**Volume per atom, maximum atomic spin moment and density for crystals that contain oxygen**

The table lists 17 crystals that contain oxygen with their volume per atom, maximum atomic spin moment and density, calculated with revTPSS in VASP. The mean atomic mass is not a calculated result. It follows from the formula.

```
crystal	structure	volume per atom (Å³)	max. spin moment of an atom (μB)	mean atomic mass (u)	density (g/cm³)
FeHO2	C2/c	9.03	3.81	22	4.084
TbO	rock salt	13.97	5.53	87	10.398
CaFeSO	Cmc2_1	16.91	3.13	36	3.534
BaCaRu2O6	Amm2	12.48	1.31	48	6.325
NdO	rock salt	15.47	3.13	80	8.601
KHf2TiO6	Amm2	13.75	0.88	54	6.521
FeNi2O4	spinel	9.86	3.61	34	5.708
Mn2FeO4	spinel	10.67	3.84	33	5.106
FeSbO3	R3m	12.94	3.79	45	5.788
BiFeO3	R3m	12.77	3.77	63	8.135
Ga2FeO4	spinel	10.69	3.52	37	5.752
NdO	zinc blende	20.63	3.24	80	6.450
TiV2WO8	Pm	10.59	1.53	38	6.033
NaCrO2	C2/m	10.20	2.75	27	4.355
NiO	R-3m	9.00	1.42	37	6.894
NiO	rock salt	9.22	1.63	37	6.727
LaFeO3	R3m	12.08	3.71	49	6.674
```

The largest maximum atomic spin moment in the table is found for TbO (5.53 μB), the smallest for KHf2TiO6 (0.88 μB). No clear relation between the density and the maximum atomic spin moment is seen in this table. Similar density, different maximum atomic spin moment: NiO (rock salt) has 6.727 g/cm³ and 1.63 μB, LaFeO3 has 6.674 g/cm³ and 3.71 μB. Split by whether they contain iron, the crystals give mean maximum atomic spin moments of 3.65 μB (8 crystals) and 2.38 μB (the rest).